# Crystals that contain indium: volume per atom and density

The table below gives calculated volume per atom and density for 12 crystals that contain indium, obtained with LDA as implemented in CP2K 2026.2. The column giving mean atomic mass is obtained from each formula and is not an outcome of the calculations.

```
crystal            mean atomic mass (u)  volume per atom (Å³)  density (g/cm³)
In2Ge2Te5 (P-3m1)                112.54                27.954              6.7
GaIn3Te3Se (P1)                  109.49                26.489              6.9
ScInGe2Te5 (P3m1)                104.78                27.586              6.3
AlGa4In3Sb8 (Pm)                 101.53                30.044              5.6
GaInSbAs (P3m1)                   95.31                27.711              5.7
GaIn3SbAs3 (Amm2)                 95.09                27.769              5.7
In4PClO4 (C2/m)                   58.97                17.457              5.6
GaInCdO4 (R3m)                    51.56                12.538              6.8
Al2GaInP4 (Pm)                    45.30                21.056              3.6
Al2GaInP4 (P1)                    45.30                21.057              3.6
Y2Sc2InN5 (C2/m)                  45.26                12.415              6.1
Mg5In (P-62m)                     39.39                22.246              2.9
```

- As a rule, though not without exception, a higher mean atomic mass is accompanied by a larger volume per atom in this set.
- The trend does not hold for GaInCdO4 and Mg5In. Although GaInCdO4 has the higher mean atomic mass of the two (51.56 u versus 39.39 u), its volume per atom of 12.538 Å³ is smaller than that of Mg5In (22.246 Å³).
- GaIn3Te3Se and GaIn3SbAs3 also run against the trend. At 109.49 u, the mean atomic mass of GaIn3Te3Se is higher than that of GaIn3SbAs3, which is 95.09 u. Even so, GaIn3Te3Se has the smaller volume per atom: 26.489 Å³, compared with 27.769 Å³ for GaIn3SbAs3.
- Taking only the 3 crystals that contain antimony, the mean volume per atom comes to 28.508 Å³. The other crystals give a mean of 20.978 Å³.

LDA usually gives volumes slightly smaller than measured, and so densities slightly too high.